**Computed mean nearest-neighbour distance, minimum direct gap and density of crystals that contain arsenic**

The following table gives the mean nearest-neighbour distance, minimum direct gap and density of 8 crystals that contain arsenic. The values are results of PBE+D3 calculations carried out in SIESTA 5.4.2. Mean atomic masses were obtained from the formulae rather than computed.

```json
[
  {"crystal": "BaCaMg4As4", "structure": "P2/m", "mean nearest-neighbour distance (Å)": 2.76, "minimum direct gap (eV)": 1.270, "mean atomic mass (u)": 57.4, "density (g/cm³)": 3.8},
  {"crystal": "As2O5", "structure": "Fdd2", "mean nearest-neighbour distance (Å)": 1.71, "minimum direct gap (eV)": 1.808, "mean atomic mass (u)": 32.8, "density (g/cm³)": 3.6},
  {"crystal": "Ag3AsO3", "structure": "R3c", "mean nearest-neighbour distance (Å)": 2.01, "minimum direct gap (eV)": 2.142, "mean atomic mass (u)": 63.8, "density (g/cm³)": 7.3},
  {"crystal": "Al2SbAs", "structure": "P3m1", "mean nearest-neighbour distance (Å)": 2.55, "minimum direct gap (eV)": 0.583, "mean atomic mass (u)": 62.7, "density (g/cm³)": 3.9},
  {"crystal": "Li4AsH", "structure": "I4_1/a", "mean nearest-neighbour distance (Å)": 1.94, "minimum direct gap (eV)": 1.317, "mean atomic mass (u)": 17.3, "density (g/cm³)": 2.0},
  {"crystal": "AlGa4As5", "structure": "I-4", "mean nearest-neighbour distance (Å)": 2.48, "minimum direct gap (eV)": 0.661, "mean atomic mass (u)": 68.0, "density (g/cm³)": 4.8},
  {"crystal": "Ga2In3AsP4", "structure": "R3m", "mean nearest-neighbour distance (Å)": 2.47, "minimum direct gap (eV)": 0.410, "mean atomic mass (u)": 68.3, "density (g/cm³)": 4.6},
  {"crystal": "Al4SbAsP2", "structure": "P-42m", "mean nearest-neighbour distance (Å)": 2.46, "minimum direct gap (eV)": 0.581, "mean atomic mass (u)": 45.8, "density (g/cm³)": 3.2}
]
```

The density ranges from 2.0 g/cm³ for Li4AsH to 7.3 g/cm³ for Ag3AsO3. On the whole, the density is higher where the mean atomic mass is higher.

An exception is Ga2In3AsP4: its mean atomic mass is higher than that of Ag3AsO3 (68.3 u against 63.8 u), yet its density is lower (4.6 g/cm³ against 7.3 g/cm³). Density is mean atomic mass over volume per atom, so the larger volume per atom of Ga2In3AsP4 (24.726 Å³ against 14.497 Å³ for Ag3AsO3) accounts for its lower density, even though its atoms are heavier. For Ag3AsO3 and Al2SbAs the mean atomic mass is nearly equal (63.8 u, 62.7 u), while the density differs markedly (7.3 g/cm³, 3.9 g/cm³).